The following table summarises the maximum shift of a host atom and defect formation energy obtained so far for 8 point defects in crystals that contain selenium. Every value comes from a calculation with r2SCAN+rVV10, run in the unnamed plane-wave code.

| crystal | crystal structure | defect | max. shift of a host atom (Å) | defect formation energy (eV) |
|---|---|---|---|---|
| WMoSe2S2 | P3m1 | Se vacancy (site 3 of 4), cell of 35 atoms | 0.037 | 2.832 |
| TaMoSe4 | P-6m2 | Cu interstitial, cell of 25 atoms | 0.164 | 0.121 |
| NbWSe4 | P-6m2 | Cu interstitial, −2.4% biaxial strain in the (0001) plane, cell of 25 atoms | 0.166 | 0.264 |
| WMoTe2Se2 | P3m1 | W vacancy (site 1 of 2), cell of 35 atoms | 0.186 | 3.443 |
| Ge3SnSe2S2 | Pm | Ge-on-Se antisite (site 1 of 3), cell of 32 atoms | 0.251 | 2.440 |
| LiAsSe2 | C2/m | Li interstitial, cell of 33 atoms | 0.315 | -1.217 |
| Tl3AsSe3 | R3m | Tl interstitial, cell of 29 atoms | 0.690 | 0.903 |
| GeSnTeSe | Pm | Se vacancy (next to 3 Ge), cell of 31 atoms | 0.862 | 2.328 |

The defect formation energy and the maximum shift of a host atom do not appear to be connected in any clear way for these crystals. Among these crystals, the W vacancy in WMoTe2Se2 has the highest defect formation energy, at 3.443 eV, while the Li interstitial in LiAsSe2 has the lowest, at -1.217 eV. The defects are neutral, and their energies refer to atoms exchanged with the pure elements.